# Calculated formation energy and density of states near the Fermi level of crystals that contain platinum

What follows is a set of 7 crystals that contain platinum, with the formation energy and density of states near the Fermi level of each worked out by calculation with WC in SIESTA 5.4.2.

```
crystal   structure  formation energy (eV/atom)  DOS within 0.2 eV of the Fermi level (states/eV per atom)
VPt       CsCl type                     -0.2447                                                        1.7
NbPt      CsCl type                     -0.2867                                                        1.5
TaPt      CsCl type                     -0.2980                                                        1.3
PtSn2      fluorite                     -0.4399                                                        0.3
LiPt      CsCl type                     -0.4720                                                        0.3
MgIn3Pt2        R3m                     -0.5041                                                        0.4
HfPt4Si3         Pm                     -0.7294                                                        0.4
```

- A higher density of states near the Fermi level tends to go with a higher formation energy in this table.
- The trend is not without exceptions. The density of states near the Fermi level of MgIn3Pt2 is higher than that of PtSn2, 0.4 states/eV per atom compared with 0.3 states/eV per atom, but the formation energy of MgIn3Pt2 is lower: -0.5041 eV/atom against -0.4399 eV/atom.
- For formation energy, VPt sits at the upper end of the table with -0.2447 eV/atom and HfPt4Si3 at the lower end with -0.7294 eV/atom.
- Where only one element changes, going down a group of the periodic table, the formation energy drops each time (VPt -0.2447 eV/atom, NbPt -0.2867 eV/atom, TaPt -0.2980 eV/atom).